Table of minimum optical phonon frequency, formation energy and band gap for crystals of space group C2/m

The table below lists the minimum optical phonon frequency, formation energy and band gap of 9 crystals of space group C2/m, all calculated with LDA in SIESTA.

| crystal | min. optical phonon at Γ (cm⁻¹) | formation energy (eV/atom) | band gap (eV) |
|---|---|---|---|
| YSc2N3 | 175.5 | -2.4492 | 0.0 |
| TaIr5 | 122.9 | -0.3700 | 0.0 |
| Sr2ZrSnO6 | 70.7 | -3.2412 | 3.8 |
| In2SeS | 41.0 | -0.5917 | 0.3 |
| NiCu7 | 130.3 | 0.0031 | 0.0 |
| PtSnS4 | 97.2 | -0.6040 | 0.2 |
| TiSn2S6 | -107.6 | -0.8474 | 0.0 |
| ZnNiPt2 | 112.8 | -0.2932 | 0.0 |
| Sc4InN5 | 133.6 | -2.0837 | 0.6 |

YSc2N3 has the highest minimum optical phonon frequency in the table at 175.5 cm⁻¹, and TiSn2S6 the lowest at -107.6 cm⁻¹. Band gap and minimum optical phonon frequency don't follow each other in any obvious way here. Splitting the table: 3 crystals contain sulfur, and their mean minimum optical phonon frequency is 10.2 cm⁻¹, against 124.3 cm⁻¹ for the remaining ones. A negative number in the phonon table marks an imaginary frequency. That means the structure is not stable in this form.